The table lists the mean nearest-neighbour distance, density and formation energy of 15 crystals of four elements, calculated with PBEsol in VASP 6.6.1. The mean atomic mass needed no calculation beyond the formula.

```
crystal,mean nearest-neighbour distance (Å),density (g/cm³),formation energy (eV/atom),mean atomic mass (u)
SrHfBi4Sb2 (P-4m2),3.2457,9.9,-0.2149,168.19
Rb6CuAuO2 (P-6m2),2.8697,4.0,-0.5032,80.53
ZrHfTaSi (Pm),2.6696,10.6,-0.2791,119.69
Sr6SiGeO2 (Imm2),2.6500,4.4,-1.4366,65.84
WMoSi2Ge2 (C2/m),2.6281,9.4,-0.3070,80.20
Cs3KPd2Cl8 (Fmmm),2.6106,3.2,-1.4444,66.73
Ba2Mn3As2O2 (I4/mmm),2.3153,6.6,-1.2804,69.04
Co2Ni2RuSi10 (I4mm),2.3095,5.2,-0.5022,41.14
La2Pt3Ru3B4 (P6/mmm),2.2977,12.2,-0.5242,100.79
LiAgBi2O6 (R3),2.1226,8.1,-0.9549,62.88
NbAg2BiO6 (R3),2.0763,7.5,-1.2416,61.36
SrGe2PbO6 (Fm-3m),2.0714,7.9,-1.9030,53.61
AlGaIn6N8 (Pm),2.0567,6.5,-0.2197,56.11
Zn2AlInO5 (P6_3/mmc),1.9491,5.7,-1.9868,39.17
TiCdB2O6 (R-3),1.5329,4.6,-2.4362,27.79
```

On the whole, the mean atomic mass rose with the mean nearest-neighbour distance, though not in every case. One exception was Sr6SiGeO2: its mean nearest-neighbour distance was larger than that of La2Pt3Ru3B4 (2.6500 Å against 2.2977 Å), yet its mean atomic mass was lower (65.84 u against 100.79 u).

Co2Ni2RuSi10 and La2Pt3Ru3B4 had nearly the same mean nearest-neighbour distance, 2.3095 Å and 2.2977 Å, but clearly different mean atomic mass: 41.14 u against 100.79 u. The mean nearest-neighbour distance ranged from 1.5329 Å for TiCdB2O6 to 3.2457 Å for SrHfBi4Sb2.